We calculated the gap between filled and empty levels, distance to the site's neighbours and change in volume per atom for 9 tin-doped crystals that contain germanium and collected the results in the table below. The method was PBEsol, and the program was VASP 6.6.1.

\begin{tabular}{lrrrrr}
\hline
crystal & crystal structure & defect & gap between filled and empty levels (eV) & mean distance to neighbours (Å) & change in volume (\%) \\
\hline
Mg2Ge & antifluorite & Sn-doped, cell of 24 atoms & 0.00 & 2.841 & 2.35 \\
CdGeAs2 & I-42d & Sn-doped, cell of 32 atoms & 0.00 & 2.693 & 1.45 \\
SiGe3 & P3m1 & Sn-doped, cell of 36 atoms & 0.00 & 2.572 & 1.39 \\
Si2Ge & Cm & Sn-doped, cell of 36 atoms & 0.42 & 2.551 & 1.27 \\
SiGe & R-3m & Sn-doped, cell of 32 atoms & 0.14 & 2.548 & 1.51 \\
BeCdGe2P4 & I-4 & Sn-doped, cell of 40 atoms & 0.92 & 2.515 & 1.16 \\
Zn2SiGeP4 & I-4 & Sn-doped, cell of 32 atoms & 1.07 & 2.475 & 2.22 \\
Ga4GeO8 & C2/m & Sn-doped, cell of 26 atoms & 0.00 & 2.093 & 5.29 \\
Si3Ge3N8 & Pm & Sn-doped, cell of 28 atoms & 2.75 & 1.982 & 3.89 \\
\hline
\end{tabular}

As a rule, a larger distance to the site's neighbours went along with a smaller gap between filled and empty levels in this table. The rule was a tendency, and it had exceptions. Not all crystals followed this. Compared with Sn-doped Ga4GeO8, Sn-doped Si2Ge had a larger distance to the site's neighbours, 2.551 Å against 2.093 Å, and still a larger gap between filled and empty levels, 0.42 eV against 0.00 eV.